The following 11 point defects in crystals that contain carbon are shown with maximum atomic spin moment, change in volume per atom and maximum gap near the Fermi level. The calculations used PBEsol and were run in VASP.

| crystal | crystal structure | defect | max. spin moment of an atom (μB) | change in volume (%) | max. gap near the Fermi level (eV) |
|---|---|---|---|---|---|
| TiSiC2 | P3m1 | Ta-doped, cell of 36 atoms | 0.11 | 0.525 | 0.64 |
| HfSiC2 | P3m1 | Sb-doped, cell of 32 atoms | 0.10 | 2.634 | 0.81 |
| Hf2Si3C5 | P3m1 | Y-doped, cell of 40 atoms | 0.13 | 0.989 | 0.88 |
| SiC | Cm | Sb-doped, cell of 32 atoms | 0.14 | 2.474 | 1.02 |
| LaCO | C2/m | As-doped, cell of 24 atoms | 0.20 | 3.094 | 1.29 |
| SiCO4 | I4_1md | P-doped, cell of 24 atoms | 0.25 | 3.030 | 1.52 |
| BaCSNCl | P2_1/m | 12.5% As | 0.35 | 1.417 | 1.60 |
| LiC | Immm | B-doped, cell of 32 atoms | 0.34 | 1.190 | 1.74 |
| Sr2CN2Cl2 | C2/m | 12.5% S | 0.19 | 3.627 | 2.15 |
| MgCO3 | R-3c | N-doped, cell of 30 atoms | 0.54 | 0.923 | 3.27 |
| CsCSN | Pnma | 12.5% B | 0.35 | -0.074 | 3.75 |

The maximum gap near the Fermi level ranges from 0.64 eV for Ta-doped TiSiC2 to 3.75 eV for CsCSN with 12.5% B. Where the maximum atomic spin moment is larger, the maximum gap near the Fermi level is mostly larger as well. Compare P-doped SiCO4 and Sr2CN2Cl2 with 12.5% S. The maximum atomic spin moment is larger for P-doped SiCO4 (0.25 μB) than for Sr2CN2Cl2 with 12.5% S (0.19 μB). The maximum gap near the Fermi level is smaller for P-doped SiCO4 (1.52 eV) than for Sr2CN2Cl2 with 12.5% S (2.15 eV). Averaged over the 5 crystals that contain silicon, the maximum gap near the Fermi level is 0.97 eV. For the others it is 2.30 eV.